## Computed substitution energy and maximum gap near the Fermi level of boron-doped crystals

Here we have 15 boron-doped crystals, and the table gives their substitution energy and maximum gap near the Fermi level as we calculate them with r2SCAN in VASP 6.6.1.

| crystal | crystal structure | defect | substitution energy (eV) | max. gap near the Fermi level (eV) |
|---|---|---|---|---|
| Si2SnN4 | P2_1/m | B-doped, cell of 28 atoms | 3.400 | 2.3 |
| SiC | Cm | B-doped, cell of 32 atoms | 1.915 | 2.0 |
| GeO2 | Pbcn | B-doped, cell of 24 atoms | 2.330 | 2.0 |
| Mg2GeO4 | spinel | B-doped, cell of 56 atoms | 2.614 | 3.7 |
| Cu2HgSiTe4 | I-42m | B-doped, cell of 32 atoms | 1.104 | 0.3 |
| Si4Ge5Sn | Cm | B-doped, cell of 30 atoms | 0.895 | 0.5 |
| MnGeO3 | R-3 | B-doped, cell of 40 atoms | 0.012 | 1.9 |
| AlN | rock salt | B-doped, cell of 32 atoms | 3.589 | 3.7 |
| Si13Sn | R3 | B-doped, cell of 28 atoms | 0.888 | 0.6 |
| SiSn5C6 | P31m | B-doped, cell of 36 atoms | 0.756 | 1.5 |
| CdGeAs2 | I-42d | B-doped, cell of 32 atoms | 1.285 | 0.3 |
| C | diamond | B-doped, cell of 32 atoms | 1.122 | 4.2 |
| MgZnSiO4 | Imma | B-doped, cell of 56 atoms | 3.924 | 3.5 |
| Ga3AlN4 | P-43m | B-doped, cell of 32 atoms | 2.321 | 2.8 |
| MgSiN2 | Pna2_1 | B-doped, cell of 32 atoms | 3.946 | 4.4 |

When the maximum gap near the Fermi level goes up, the substitution energy mostly goes up with it. Not every pair follows it. B-doped C has a maximum gap near the Fermi level of 4.2 eV and B-doped Si2SnN4 one of 2.3 eV, but the substitution energy of B-doped C is 1.122 eV, which is lower than the 3.400 eV of B-doped Si2SnN4.

We also see it for B-doped MnGeO3 compared with B-doped CdGeAs2: B-doped MnGeO3 has the larger maximum gap near the Fermi level, 1.9 eV to 0.3 eV, while its substitution energy of 0.012 eV is lower than the 1.285 eV we get for B-doped CdGeAs2. B-doped MgSiN2 has the highest substitution energy in the table, 3.946 eV, and B-doped MnGeO3 has the lowest, 0.012 eV. We get a mean substitution energy of 3.495 eV for the 3 crystals that contain magnesium and 1.635 eV for all the others.

The defect energies we give are for neutral defects, with atoms exchanged with the pure elements.